## Calculated minimum direct gap, electron affinity and ionisation energy of films that contain phosphorus

For 11 films that contain phosphorus, the table reports minimum direct gap, electron affinity and ionisation energy as obtained from calculations with PBE+D3(BJ). These calculations were carried out in SIESTA 5.4.2. All calculations start from structures that had been relaxed with PBEsol.

```
crystal,crystal structure,film,minimum direct gap (eV),electron affinity (eV),ionisation energy (eV)
Ga2InP3(11-20),P3m1,3.9 Å,2.08,3.488,5.368
Ga2AsP(11-20),P3m1,3.9 Å,1.93,3.626,5.552
AlP(10-10),wurtzite,13.4 Å,1.92,3.828,5.566
AlIn2P3(010),Imm2,12.2 Å,1.68,3.799,5.106
Al5As2P3(100),Imm2,7.9 Å,1.34,4.174,5.485
Al4AsP3(010),Cm,9.8 Å,1.13,4.521,5.418
In6SbAs2P3(10-10),P31m,12.8 Å,1.02,3.796,4.816
In2AsP(11-20),R3m,6.3 Å,0.84,4.453,4.967
GaIn4AsP4(010),Cm,6.2 Å,0.77,4.477,5.056
Al4Ga2Sb3P3(11-20),–,"9 Å, P at the surface",0.67,4.238,4.912
In5Sb3P2(110),–,"12 Å, P at the surface",0.40,4.241,4.640
```

In most cases, a higher ionisation energy goes with a larger minimum direct gap. The trend does not hold for AlP(10-10) relative to Ga2InP3(11-20). The ionisation energy is higher for AlP(10-10) (5.566 eV) than for Ga2InP3(11-20) (5.368 eV). The minimum direct gap of AlP(10-10) (1.92 eV) is nonetheless smaller than that of Ga2InP3(11-20) (2.08 eV). Another exception involves Al4AsP3(010) and AlIn2P3(010). Here Al4AsP3(010) has a higher ionisation energy, 5.418 eV versus 5.106 eV. Its minimum direct gap of 1.13 eV is still smaller than the 1.68 eV of AlIn2P3(010). Crystals that contain antimony number 3 in this table. Their mean minimum direct gap is 0.70 eV, compared with 1.46 eV for the others.